# Films with (11-20) faces: density of states near the Fermi level and work function

Below are 15 films with (11-20) faces with their density of states near the Fermi level and work function. We computed them with PBEsol, using GPAW 26.7.0.

| crystal | crystal structure | film | DOS within 0.2 eV of the Fermi level (states/eV per atom) | work function (eV) |
|---|---|---|---|---|
| TaSi2C3(11-20) | P3m1 | 9.5 Å | 0.19 | 4.23 |
| LiSn2As2(11-20) | R-3m | 4.0 Å | 0.28 | 4.14 |
| CaSi2(11-20) | CdI2 type | 7.8 Å | 0.34 | 3.88 |
| AlCu(11-20) | WC type | 8.3 Å | 0.36 | 4.15 |
| Al3NiPt(11-20) | P3m1 | 6.2 Å | 0.39 | 4.71 |
| TaP(11-20) | WC type | 11.5 Å | 0.43 | 4.22 |
| CoPtO2(11-20) | R-3m | 8.4 Å | 0.54 | 4.71 |
| Al4CdPt(11-20) | R-3m | 4.3 Å | 0.55 | 4.24 |
| VWCN(11-20) | R3m | 9.0 Å | 0.57 | 4.51 |
| PdTe2(11-20) | CdI2 type | 8.1 Å | 0.57 | 4.74 |
| TiWN(11-20) | P3m1 | 7.5 Å | 0.67 | 3.65 |
| NbVN2(11-20) | P-6m2 | 7.2 Å | 0.68 | 4.01 |
| ZnCo(11-20) | WC type | 5.1 Å | 0.91 | 4.37 |
| ZrMoN2(11-20) | P-6m2 | 6.0 Å | 0.92 | 3.69 |
| CoRh(11-20) | WC type | 7.8 Å | 1.53 | 4.52 |

Across the table, the work function ranges from 3.65 eV for TiWN(11-20) to 4.74 eV for PdTe2(11-20). Knowing the work function of a crystal here does not tell much about its density of states near the Fermi level. Of the crystals, 4 contain nitrogen. Their mean work function is 3.96 eV, against 4.36 eV for the others. VWCN(11-20) and CoRh(11-20) match closely in work function, at 4.51 eV and 4.52 eV. In density of states near the Fermi level they differ clearly, at 0.57 states/eV per atom and 1.53 states/eV per atom.